# The density of states near the Fermi level and maximum atomic spin moment of films that contain nickel

Calculations with SIESTA at the vdW-DF-cx level furnish the density of states near the Fermi level and maximum atomic spin moment of the 8 films that contain nickel collected in the following table. All structures had been relaxed beforehand at the PBE level.

| crystal | crystal structure | film | DOS within 0.2 eV of the Fermi level (states/eV per atom) | max. spin moment of an atom (μB) |
|---|---|---|---|---|
| Ni3Pt2(001) | C2/m | 8.4 Å | 1.709 | 0.83 |
| NiPt(11-20) | WC type | 9.5 Å | 1.703 | 0.84 |
| NiPd(001) | Pmmn | 16.2 Å | 1.764 | 0.86 |
| Ni2Pd(11-20) | P-3m1 | 5.3 Å | 2.000 | 0.86 |
| NiO(001) | rock salt | 8.4 Å | 0.814 | 1.32 |
| CoNiPt(001) | P2/m | 19.2 Å | 1.255 | 1.86 |
| Fe3Ni2(001) | Immm | 6.7 Å | 1.035 | 2.60 |
| FeNi(11-20) | WC type | 8.8 Å | 1.027 | 3.11 |

The extremes of maximum atomic spin moment are found in FeNi(11-20) (3.11 μB) and Ni3Pt2(001) (0.83 μB). A larger maximum atomic spin moment tends to go with a lower density of states near the Fermi level in this table. Compare Ni2Pd(11-20) with Ni3Pt2(001). With 0.86 μB against 0.83 μB, Ni2Pd(11-20) has a larger maximum atomic spin moment, yet its density of states near the Fermi level of 2.000 states/eV per atom is higher than the 1.709 states/eV per atom of Ni3Pt2(001). Another case of this kind concerns Fe3Ni2(001) and NiO(001). Although the maximum atomic spin moment of Fe3Ni2(001) is larger (2.60 μB, as opposed to 1.32 μB for NiO(001)), its density of states near the Fermi level is higher, namely 1.035 states/eV per atom against 0.814 states/eV per atom.